**Crystals of space group I-4 compared by band gaps**

Calculations with PBEsol+D3(BJ) in GPAW 26.7.0 give the band gaps of the 6 crystals of space group I-4 collected in the table. The geometries were not relaxed with the method used here but beforehand with HSE06. The mean atomic mass follows from the formula of each crystal and is not among the calculated results.

| crystal | band gap (eV) | mean atomic mass (u) |
|---|---|---|
| ZnAgAsO4 | 0.999 | 44.60 |
| CuAgHgSiSe4 | 0.000 | 89.50 |
| ZnCuAgSiSe4 | 0.265 | 72.60 |
| ZnAgSbO4 | 0.428 | 51.29 |
| ZnAgPO4 | 1.630 | 38.32 |
| MgAg2SnTe4 | 0.230 | 108.64 |

The band gap ranges from 0.000 eV for CuAgHgSiSe4 to 1.630 eV for ZnAgPO4. By and large, the mean atomic mass falls as the band gap rises in this table, so that a larger band gap usually means a lower mean atomic mass.

Compare MgAg2SnTe4 with CuAgHgSiSe4. The band gap of MgAg2SnTe4 is 0.230 eV, that of CuAgHgSiSe4 0.000 eV, and yet the mean atomic mass of MgAg2SnTe4 (108.64 u) is higher than that of CuAgHgSiSe4 (89.50 u). In the series ZnAgPO4 1.630 eV, ZnAgAsO4 0.999 eV, ZnAgSbO4 0.428 eV, only one element changes, moving down its group, and the band gap falls at each step.